This entry collects density of states near the Fermi level, Fermi velocity, volume per atom and maximum atomic spin moment of 10 crystals that contain ruthenium. We calculated everything with PBEsol, using Quantum ESPRESSO.

| crystal | structure | DOS within 0.2 eV of the Fermi level (states/eV per atom) | mean Fermi velocity (×10⁵ m/s) | volume per atom (Å³) | max. spin moment of an atom (μB) |
|---|---|---|---|---|---|
| AgRu | Cmmm | 1.29 | 3.76 | 15.14 | 0.49 |
| CuRu2Sn | Heusler | 1.40 | 3.14 | 14.42 | 0.34 |
| RuRe | CsCl type | 1.75 | 3.91 | 14.22 | 0.24 |
| TaCoAgRu | Pmmm | 0.65 | 2.72 | 14.08 | 0.80 |
| AlRu3 | Fm-3m | 0.95 | 2.21 | 13.58 | 0.84 |
| NiPtRhRu | Pmmm | 1.66 | 2.91 | 13.16 | 0.34 |
| TaCoNiRu | F-43m | 1.02 | 1.71 | 13.12 | 1.66 |
| Co2RhRu | P3m1 | 1.05 | 3.63 | 12.08 | 1.78 |
| CoCuRu | P3m1 | 1.23 | 2.93 | 11.92 | 1.50 |
| AlCoNiRu | F-43m | 1.01 | 1.89 | 11.86 | 1.09 |

Of all crystals in the table, Co2RhRu has the largest maximum atomic spin moment (1.78 μB) and RuRe the smallest maximum atomic spin moment (0.24 μB). In most cases the crystal with the larger volume per atom has the smaller maximum atomic spin moment. AgRu and RuRe don't fit this. The volume per atom of AgRu is larger (15.14 Å³ vs. 14.22 Å³), but its maximum atomic spin moment of 0.49 μB is larger than the 0.24 μB of RuRe. TaCoAgRu also goes against the trend when compared with NiPtRhRu. It has the larger volume per atom, 14.08 Å³ to 13.16 Å³, and still its maximum atomic spin moment of 0.80 μB is larger than the 0.34 μB found for NiPtRhRu. On average, the maximum atomic spin moment is 1.37 μB for the 5 crystals that contain cobalt and 0.45 μB for the others.